**Computed longitudinal speed of sound and Debye temperature, crystals that contain copper**

I ran SevenNet-0 calculations in SevenNet 0.13.0 for 8 crystals that contain copper and collected their longitudinal speed of sound and Debye temperature in the table below. Unlike the other columns, the mean atomic mass follows directly from the formula.

\begin{tabular}{lrrrr}
\hline
crystal & structure & mean atomic mass (u) & longitudinal speed of sound (km/s) & elastic Debye temperature (K) \\
\hline
La2YCu3O6 & C2/m & 54.45 & 5.108 & 284 \\
AlCuPd2 & Pmmm & 75.84 & 4.763 & 263 \\
NiCu2Sn & P2\_1/m & 76.12 & 4.104 & 210 \\
NiCu2Ag & P2 & 73.41 & 4.318 & 266 \\
In2CuAg4Au & Pmm2 & 115.20 & 3.159 & 137 \\
CuAgSn2 & P-3m1 & 102.21 & 3.155 & 144 \\
Ba2SrCaCu4Bi4 & C2/m & 124.37 & 2.831 & 154 \\
ZnAl4CuO8 & F-43m & 26.06 & 7.957 & 634 \\
\hline
\end{tabular}

As a rule in this table, a higher Debye temperature goes together with a lower mean atomic mass. Ba2SrCaCu4Bi4 and In2CuAg4Au go against this. Ba2SrCaCu4Bi4 has the higher Debye temperature of the two, 154 K compared with 137 K, but its mean atomic mass, 124.37 u, is higher than the 115.20 u of In2CuAg4Au. The Debye temperature ranges from 137 K for In2CuAg4Au to 634 K for ZnAl4CuO8.